Calculated maximum gap near the Fermi level, distance to the site's neighbours and change in volume per atom for point defects in crystals that contain nitrogen

The table below lists the maximum gap near the Fermi level, distance to the site's neighbours and change in volume per atom of 9 point defects in crystals that contain nitrogen, all calculated with r2SCAN in VASP.

| crystal | crystal structure | defect | max. gap near the Fermi level (eV) | mean distance to neighbours (Å) | change in volume (%) |
|---|---|---|---|---|---|
| Si2N2O | Cmc2_1 | B-doped, cell of 30 atoms | 5.33 | 1.557 | -2.449 |
| Si3Ge3N8 | P3 | Al-doped, cell of 28 atoms | 3.88 | 1.847 | 0.246 |
| AlN | zinc blende | 12.5% Ge | 3.81 | 1.916 | 1.378 |
| Si5GeN8 | Cc | Ce-doped, cell of 28 atoms | 1.87 | 2.174 | 5.107 |
| Al6P5N | P31m | O-doped, cell of 36 atoms | 1.48 | 2.179 | -2.123 |
| Ga4InN5 | I-4 | P-doped, cell of 30 atoms | 1.23 | 2.242 | 4.147 |
| GaAlN2 | P3m1 | 12.5% C | 0.98 | 2.003 | 1.258 |
| Y3Sc4N7 | C2/m | 7.14% O | 0.59 | 2.380 | -0.525 |
| YSc4N5 | C2/m | Ti-doped, cell of 30 atoms | 0.35 | 2.189 | -1.493 |

Most of the time, the crystals whose distance to the site's neighbours is larger are the ones whose maximum gap near the Fermi level is smaller. This does not hold for O-doped Al6P5N and GaAlN2 with 12.5% C, though: the distance to the site's neighbours of O-doped Al6P5N is larger (2.179 Å compared with 2.003 Å), yet its maximum gap near the Fermi level is larger than that of GaAlN2 with 12.5% C (1.48 eV compared with 0.98 eV). For the 3 crystals in the table that contain silicon, the mean maximum gap near the Fermi level comes to 3.69 eV. For all the others it is 1.41 eV.